Below are 9 crystals of space group R3m that contain carbon. For each, minimum optical phonon frequency, formation energy and mean nearest-neighbour distance were calculated with PET-MAD-S 1.6, using UPET.

```
crystal	min. optical phonon at Γ (cm⁻¹)	formation energy (eV/atom)	mean nearest-neighbour distance (Å)
Ge4Pb7C3	19	0.88	2.50
Si5Sn3C6	13	0.78	1.96
SrCu4TeC	-166	0.11	2.36
Si4SnC5	102	-0.01	1.90
Ti2MoSi2C5	90	-0.13	1.94
TiSiC2	196	-0.22	1.92
TiWMoC2	92	-0.32	2.11
HfTa2WC4	80	-0.62	2.22
TiAlCN	203	-1.03	2.08
```

A higher minimum optical phonon frequency mostly goes with a lower formation energy. Si4SnC5 and HfTa2WC4 break the trend. The minimum optical phonon frequency is higher for Si4SnC5 (102 cm⁻¹) than for HfTa2WC4 (80 cm⁻¹). The formation energy is higher for Si4SnC5 (-0.01 eV/atom) than for HfTa2WC4 (-0.62 eV/atom). Ge4Pb7C3 has the highest formation energy in the table, 0.88 eV/atom. The lowest formation energy belongs to TiAlCN, with -1.03 eV/atom. Split the table by whether the crystals contain titanium. The 4 that do have a mean formation energy of -0.42 eV/atom. The others have a mean of 0.23 eV/atom. In the table below, negative frequencies stand for imaginary ones. Any imaginary frequency shows that the structure is unstable in this form.